**Crystals that contain aluminium: Fermi velocity, density of states near the Fermi level, density and mean nearest-neighbour distance**

This table gives calculated values of the Fermi velocity, density of states near the Fermi level, density and mean nearest-neighbour distance for 10 crystals that contain aluminium. The calculations were carried out with r2SCAN in VASP.

| crystal | structure | mean Fermi velocity (×10⁵ m/s) | DOS within 0.2 eV of the Fermi level (states/eV per atom) | density (g/cm³) | mean nearest-neighbour distance (Å) |
|---|---|---|---|---|---|
| InAlSb2 | Cm | 9.17 | 0.397 | 6.3 | 2.847 |
| Al2RhRu | Heusler | 9.01 | 0.255 | 8.1 | 2.577 |
| AlSb | rock salt | 8.82 | 0.540 | 5.2 | 2.865 |
| AlBSb2 | Cm | 8.05 | 0.325 | 5.8 | 2.302 |
| Al2Ru | antifluorite | 7.98 | 0.394 | 5.2 | 2.520 |
| AlFeCo2 | Heusler | 6.27 | 0.267 | 7.4 | 2.449 |
| NbAlC2 | P4/mmm | 4.91 | 0.209 | 5.7 | 2.190 |
| Al2CoNi | P4/mmm | 3.98 | 0.526 | 6.2 | 2.457 |
| AlMo3 | Immm | 3.97 | 0.711 | 8.5 | 2.657 |
| HfAlNi2 | Heusler | 3.97 | 0.674 | 9.8 | 2.612 |

The largest mean nearest-neighbour distance in the table belongs to AlSb (2.865 Å), while NbAlC2 has the smallest (2.190 Å). Crystals with a higher density of states near the Fermi level tend to have a larger mean nearest-neighbour distance as well, although the relation is not strict. The comparison of AlBSb2 with Al2RhRu runs against this pattern. Although AlBSb2 has a higher density of states near the Fermi level (0.325 states/eV per atom versus 0.255 states/eV per atom), its mean nearest-neighbour distance of 2.302 Å is smaller than that of Al2RhRu (2.577 Å).